Calculations with PBEsol in VASP 6.6.1 supplied the volume per atom, heat capacity at 300 K and longitudinal speed of sound shown here for 9 crystals of space group P-4m2.

| crystal | volume per atom (Å³) | isobaric heat capacity at 300 K (J/(K·mol of atoms)) | longitudinal speed of sound (km/s) |
|---|---|---|---|
| In2SbP | 29.791 | 23.60 | 4.0 |
| In2AsP | 26.772 | 23.29 | 4.3 |
| SiGe2Pb | 25.829 | 23.25 | 4.0 |
| AlInAs2 | 25.385 | 23.04 | 4.7 |
| Si2GeSn | 24.001 | 22.10 | 5.5 |
| Ga3InP4 | 21.341 | 22.13 | 5.7 |
| Na2MgZnAs2 | 21.156 | 24.33 | 4.3 |
| Zn2SeS | 20.784 | 23.22 | 4.9 |
| Al2PN | 14.758 | 19.03 | 8.6 |

- Longitudinal speed of sound and volume per atom tend to move in opposite directions here: where the longitudinal speed of sound is higher, the volume per atom is usually smaller.
- For Si2GeSn (longitudinal speed of sound 5.5 km/s, volume per atom 24.001 Å³) and Na2MgZnAs2 (longitudinal speed of sound 4.3 km/s, volume per atom 21.156 Å³), the tendency fails: the higher longitudinal speed of sound belongs to Si2GeSn, yet its volume per atom is larger.
- Ga3InP4 is another exception: its longitudinal speed of sound is higher than that of Zn2SeS (5.7 km/s vs. 4.9 km/s), yet its volume per atom is larger (21.341 Å³ vs. 20.784 Å³).
- Of the entries, 4 contain indium. Their mean volume per atom is 25.822 Å³, against 21.306 Å³ for the remainder.
- Among all entries, In2SbP shows the largest volume per atom (29.791 Å³) and Al2PN the smallest (14.758 Å³).